We calculated the work function, mean nearest-neighbour distance, density of states near the Fermi level and surface energy of 16 films with (100) faces using PBEsol as implemented in GPAW 26.7.0. The table below collects the values.

| crystal | crystal structure | film | work function (eV) | mean nearest-neighbour distance (Å) | DOS within 0.2 eV of the Fermi level (states/eV per atom) | surface energy (J/m²) |
|---|---|---|---|---|---|---|
| W3Mo2(100) | C2/m | 7.0 Å | 4.2 | 2.618 | 0.9 | 3.76 |
| NbWSi4(100) | Cmmm | 6.9 Å | 4.3 | 2.568 | 0.8 | 2.41 |
| W3Si4Ge2(100) | Fmm2 | 6.9 Å | 4.4 | 2.540 | 0.7 | 2.31 |
| HfSi2(100) | Cmcm | 3.7 Å | 4.5 | 2.465 | 0.8 | 2.16 |
| NbSiAs(100) | P4/nmm | 10.4 Å | 4.5 | 2.565 | 0.4 | 2.09 |
| Ni2SiGe(100) | Pmn2_1 | 6.7 Å | 4.7 | 2.279 | 0.4 | 1.92 |
| CoPdGe(100) | P4/nmm | 5.4 Å | 4.7 | 2.392 | 1.0 | 1.85 |
| ZrCuSiP(100) | P4/nmm | 3.6 Å | 4.6 | 2.370 | 0.4 | 1.83 |
| HfTiSi2Ge2(100) | C2 | 6.5 Å | 4.2 | 2.590 | 0.6 | 1.81 |
| Ga3Co(100) | P4_2/mnm | 15.5 Å | 4.5 | 2.351 | 0.5 | 1.77 |
| PtGe2(100) | Pnnm | 11.6 Å | 4.8 | 2.456 | 0.5 | 1.71 |
| Al5Ga(100) | C2/m | 18.1 Å | 4.3 | 2.798 | 0.4 | 1.08 |
| CoPdSiGe(100) | P2_1 | 14.1 Å | 4.7 | 2.385 | 0.5 | 1.04 |
| Al6In(100) | C2/m | 4.7 Å | 4.1 | 2.774 | 0.4 | 0.93 |
| TiVO4(100) | I-4m2 | 5.6 Å | 4.7 | 1.837 | 0.3 | 0.66 |
| CuSnO2(100) | P4/nmm | 3.8 Å | 4.5 | 2.000 | 0.2 | 0.40 |

At one end of the range was W3Mo2(100), with a surface energy of 3.76 J/m². At the other was CuSnO2(100), with 0.40 J/m². The surface energy and the density of states near the Fermi level tended to go up together in this table.

One exception was W3Si4Ge2(100) compared with CoPdGe(100). Its surface energy was higher, at 2.31 J/m² versus 1.85 J/m², but its density of states near the Fermi level, at 0.7 states/eV per atom, was lower than the 1.0 states/eV per atom of CoPdGe(100). Similar surface energies did not mean similar densities of states near the Fermi level: CoPdGe(100) and ZrCuSiP(100) had 1.85 J/m² and 1.83 J/m², but 1.0 states/eV per atom and 0.4 states/eV per atom. Averaged over the 3 crystals that contain tungsten, the surface energy came to 2.83 J/m². For the others it was 1.48 J/m².